Crystals of space group Cmc2_1 that contain silicon: calculated lattice parameter c and volume per atom

Calculations with PET-OMAD-S in UPET 0.3.1 have given us the lattice parameter c and volume per atom of 16 crystals of space group Cmc2_1 that contain silicon, which are set out in the table below.

```
crystal	c (Å)	volume per atom (Å³)
Ag2SiSe3	6.6563	23.9
Si2Ge3Sn	6.6263	23.3
Si2As2O	6.0152	19.6
Si2P2O	5.8297	18.2
Cu2SiS3	6.0047	17.0
Pt4Si3Ge	5.6163	15.2
Si3GeC2	5.0385	13.1
Na2SiO3	4.8250	13.0
Ni3PtSi4	5.2046	12.7
Si2N2O	4.8680	12.0
Si2SnC3	5.2818	11.9
Cu2SiO3	5.0177	11.8
HfSi2C3	4.9943	11.8
NaSi2N3	4.8846	10.6
Li2SiO3	4.6727	9.8
LiSi2N3	4.7825	9.7
```

Among these crystals, Ag2SiSe3 has the largest lattice parameter c, at 6.6563 Å, while Li2SiO3 has the smallest, at 4.6727 Å. On the whole, crystals with a larger volume per atom also tend to have a larger lattice parameter c, although the trend is not without exceptions. Against this trend, Na2SiO3 combines a larger volume per atom than Cu2SiO3 (13.0 Å³ versus 11.8 Å³) with a lattice parameter c that is smaller (4.8250 Å versus 5.0177 Å). The values Si2N2O 4.8680 Å, Si2P2O 5.8297 Å, Si2As2O 6.0152 Å show the lattice parameter c rising with every step down the group of the one element that changes. For the rest of the table the mean lattice parameter c is 5.5218 Å, whereas for the 3 crystals that contain nitrogen it is 4.8450 Å.